### Calculated density, bulk modulus, Young's modulus and formation energy of crystals of four elements

For 16 crystals of four elements, we collect here the density, bulk modulus, Young's modulus and formation energy as calculated with PBE+D3(BJ) using SIESTA 5.4.2.

| crystal | structure | density (g/cm³) | bulk modulus (GPa) | Young's modulus (GPa) | formation energy (eV/atom) |
|---|---|---|---|---|---|
| ZnIn4HgS8 | F-43m | 5.2 | 72.07 | 51.59 | -0.787 |
| AlGa2In2Sb5 | Imm2 | 5.3 | 45.79 | 63.61 | -0.076 |
| GaInAsN | I2_12_12_1 | 5.9 | 85.75 | 99.92 | -0.092 |
| CsSnI2Cl | Pmmm | 4.3 | 20.22 | 20.85 | -1.482 |
| InBAsP | R3m | 4.9 | 79.82 | 115.24 | 0.125 |
| KPb2PCl2 | P-6m2 | 5.3 | 34.17 | 39.70 | -1.077 |
| Mg6SiGeSn | Imm2 | 3.0 | 55.24 | 102.65 | -0.193 |
| Ba2NaClO6 | Fm-3m | 5.4 | 95.88 | 146.19 | -1.559 |
| Cs2CdCl2F2 | I4/mmm | 4.0 | 27.29 | 24.75 | -2.270 |
| MgZn3Cd2O6 | C2 | 5.6 | 118.64 | 76.24 | -1.533 |
| MgZnHg2Te4 | I-4 | 6.3 | 40.60 | 32.82 | -0.319 |
| MgZn3Te2S2 | P3m1 | 4.5 | 54.15 | 52.21 | -0.675 |
| K4AgAuP2 | C2/m | 4.1 | 31.16 | 38.86 | -0.449 |
| K2MgH2F2 | I4/mmm | 2.1 | 35.03 | 54.95 | -1.842 |
| Ge2SnSe3S3 | P31m | 4.9 | 39.37 | 58.31 | -0.329 |
| InBSbP | R3m | 5.3 | 74.98 | 114.75 | 0.118 |

Among these crystals, Ba2NaClO6 has the highest Young's modulus at 146.19 GPa, while CsSnI2Cl has the lowest at 20.85 GPa. Broadly, crystals with a higher bulk modulus also tend to have a higher Young's modulus. ZnIn4HgS8 does not fit this tendency: its bulk modulus is higher than that of AlGa2In2Sb5 (72.07 GPa against 45.79 GPa), yet its Young's modulus is lower (51.59 GPa against 63.61 GPa).

Calculations of this kind do not tell us whether all of these crystals can actually be made, and some of them exist only on paper.